## Crystals that contain silicon: calculated bulk modulus, mean nearest-neighbour distance, Young's modulus and density

This table collects calculated bulk modulus, mean nearest-neighbour distance, Young's modulus and density for 15 crystals that contain silicon, obtained with MACE-MPA-0 in MACE.

| crystal | bulk modulus (GPa) | mean nearest-neighbour distance (Å) | Young's modulus (GPa) | density (g/cm³) |
|---|---|---|---|---|
| Si5Sn3 (R3m) | 71 | 2.46 | 68.6 | 4.013 |
| Si5GeSn2 (Cmm2) | 69 | 2.46 | 79.2 | 3.866 |
| Ti3PdSi4 (Pc) | 115 | 2.46 | 103.4 | 5.102 |
| CoCuSi2 (Pmc2_1) | 141 | 2.29 | 150.3 | 6.028 |
| Ti7NiSi8 (Cm) | 139 | 2.43 | 166.7 | 4.430 |
| PdPt2RuSi2Ge2 (Pm) | 167 | 2.45 | 169.4 | 10.684 |
| Pd2PtIrSi4 (Pm) | 168 | 2.44 | 189.1 | 9.948 |
| Ti2SiGe (Pmn2_1) | 146 | 2.51 | 196.6 | 5.304 |
| Ti3WSi4 (Pm) | 163 | 2.45 | 223.4 | 6.331 |
| ZrHfSi4Sn2O16 (P-4m2) | 201 | 1.73 | 231.6 | 5.461 |
| Zr2TiTaSi8 (P2) | 163 | 2.58 | 247.7 | 5.762 |
| SiGeSn2O8 (Pm) | 202 | 1.92 | 277.9 | 6.039 |
| NbCo2MoSi2 (Pmn2_1) | 245 | 2.38 | 300.7 | 7.777 |
| VMoSi4 (F222) | 217 | 2.50 | 381.0 | 5.508 |
| Si3N4 (Fd-3m) | 328 | 1.82 | 646.3 | 3.908 |

In this table, Young's modulus and bulk modulus tend to rise together. Compare Zr2TiTaSi8 and Pd2PtIrSi4: the Young's modulus is 247.7 GPa for Zr2TiTaSi8 and 189.1 GPa for Pd2PtIrSi4, yet the bulk modulus of Zr2TiTaSi8, 163 GPa, is lower than that of Pd2PtIrSi4, 168 GPa. The Young's modulus ranges from 68.6 GPa for Si5Sn3 to 646.3 GPa for Si3N4.